## Net spin moment per atom and density of states near the Fermi level computed for crystals that contain lithium

For 8 crystals that contain lithium we compute the net spin moment per atom and density of states near the Fermi level with PBE, using FLEUR, and collect the results in the table below. The crystal structures used here come from an earlier relaxation with PBEsol. We derive the mean atomic mass from the formula alone, not from the calculations.

| crystal | structure | mean atomic mass (u) | net moment per atom (μB) | DOS within 0.2 eV of the Fermi level (states/eV per atom) |
|---|---|---|---|---|
| LiDy4MnCd2 | R-3m | 117 | 2.7 | 7.9 |
| LiReBiSb | I4/mmm | 131 | 0.0 | 0.7 |
| Li2FeO2 | P-3m1 | 20 | 0.8 | 0.3 |
| LiDySe2 | R-3m | 82 | 1.2 | 3.5 |
| LiNdMgHg | F-43m | 94 | 1.0 | 2.2 |
| LiDy4Cd2Fe | R-3m | 117 | 2.6 | 6.6 |
| Li2TiNiS4 | P2/m | 31 | 0.1 | 0.5 |
| LiTi2 | P6_3/mmc | 34 | 0.4 | 1.5 |

- A larger net spin moment per atom tends to go with a higher density of states near the Fermi level in this table.
- Compare Li2FeO2 with LiReBiSb. The net spin moment per atom of Li2FeO2 is larger (0.8 μB against 0.0 μB), while its density of states near the Fermi level is lower (0.3 states/eV per atom against 0.7 states/eV per atom).
- The net spin moment per atom spans a range from 0.0 μB for LiReBiSb to 2.7 μB for LiDy4MnCd2.

Not every crystal in this set is known to be makeable, since calculations of this kind do not decide the question. Some exist only on paper.